## Computed Fermi velocity and density of states near the Fermi level across elemental crystals

The table below lists the Fermi velocity and density of states near the Fermi level of 9 elemental crystals. All values were calculated with WC in Elk. The geometries come from a prior relaxation with LDA, a method other than the one used for the properties.

| crystal | structure | mean Fermi velocity (×10⁵ m/s) | DOS within 0.2 eV of the Fermi level (states/eV per atom) |
|---|---|---|---|
| Sn | Pm-3m | 13.5 | 0.54 |
| Ag | fcc | 14.4 | 0.26 |
| Au | fcc | 13.4 | 0.28 |
| Sb | Pm-3m | 16.1 | 0.47 |
| Fe | fcc | 3.9 | 1.55 |
| Ni | fcc | 3.0 | 1.57 |
| As | Pm-3m | 16.8 | 0.39 |
| Fe | hcp | 3.9 | 1.14 |
| Fe | bcc | 4.4 | 0.94 |

As a rule, where the density of states near the Fermi level is higher, the Fermi velocity is lower. The tendency does not hold for Sb compared with Au. With 0.47 states/eV per atom its density of states near the Fermi level is higher than the 0.28 states/eV per atom of Au, while its Fermi velocity of 16.1 ×10⁵ m/s is higher than 13.4 ×10⁵ m/s. A further exception is As: its density of states near the Fermi level of 0.39 states/eV per atom is higher than that of Ag (0.26 states/eV per atom), yet its Fermi velocity of 16.8 ×10⁵ m/s is higher than that of Ag, which is 14.4 ×10⁵ m/s. Averaged over the 3 crystals that contain iron, the Fermi velocity is 4.1 ×10⁵ m/s, and over the remaining ones it is 12.9 ×10⁵ m/s. The Fermi velocity spans from 3.0 ×10⁵ m/s for Ni to 16.8 ×10⁵ m/s for As.